Calculations with GLLB-SC, performed in GPAW, provide the band gaps of 15 crystals that contain germanium, which are shown in the table. Before these calculations, the structures had been relaxed with HSE06. The mean atomic mass is not a result of the calculations. It follows directly from the chemical formula.

```json
[
  {"crystal": "SiGe", "structure": "wurtzite", "mean atomic mass (u)": 50, "band gap (eV)": 0.8},
  {"crystal": "ZnGeO3", "structure": "R-3", "mean atomic mass (u)": 37, "band gap (eV)": 4.6},
  {"crystal": "SiGe2Sn3N8", "structure": "Cm", "mean atomic mass (u)": 46, "band gap (eV)": 1.8},
  {"crystal": "Be2GeSnAs4", "structure": "I-4", "mean atomic mass (u)": 64, "band gap (eV)": 1.2},
  {"crystal": "SiGe", "structure": "P3m1", "mean atomic mass (u)": 50, "band gap (eV)": 0.9},
  {"crystal": "Ge3N4", "structure": "P6_3/m", "mean atomic mass (u)": 39, "band gap (eV)": 3.8},
  {"crystal": "Si3GeC2", "structure": "Cmc2_1", "mean atomic mass (u)": 30, "band gap (eV)": 2.0},
  {"crystal": "Si3Ge3N8", "structure": "R3", "mean atomic mass (u)": 30, "band gap (eV)": 5.0},
  {"crystal": "Si2GeSn3N8", "structure": "Cm", "mean atomic mass (u)": 43, "band gap (eV)": 2.5},
  {"crystal": "GeO2", "structure": "P4_12_12", "mean atomic mass (u)": 35, "band gap (eV)": 6.6},
  {"crystal": "Si6GeC5", "structure": "P31m", "mean atomic mass (u)": 25, "band gap (eV)": 2.6},
  {"crystal": "Ge2Bi2Te5", "structure": "Cm", "mean atomic mass (u)": 133, "band gap (eV)": 0.6},
  {"crystal": "GeC", "structure": "zinc blende", "mean atomic mass (u)": 42, "band gap (eV)": 2.7},
  {"crystal": "In2Ge2O7", "structure": "C2/m", "mean atomic mass (u)": 44, "band gap (eV)": 4.4},
  {"crystal": "MgBe3Ge4P8", "structure": "C2", "mean atomic mass (u)": 37, "band gap (eV)": 1.7}
]
```

Among the crystals in the table, GeO2 has the largest band gap, at 6.6 eV, and Ge2Bi2Te5 the smallest, at 0.6 eV. A larger band gap usually goes together with a lower mean atomic mass in this table.

Not every pair follows this rule. With 4.4 eV against 2.0 eV, In2Ge2O7 has a larger band gap than Si3GeC2, but its mean atomic mass is higher: 44 u compared with 30 u. ZnGeO3 and Si6GeC5 also do not follow the tendency. Of the two, ZnGeO3 has the larger band gap, 4.6 eV against 2.6 eV. Its mean atomic mass, however, is higher, at 37 u against 25 u for Si6GeC5. If the table is divided into the 3 crystals that contain oxygen and the others, the mean band gap of the two groups is 5.2 eV and 2.1 eV respectively.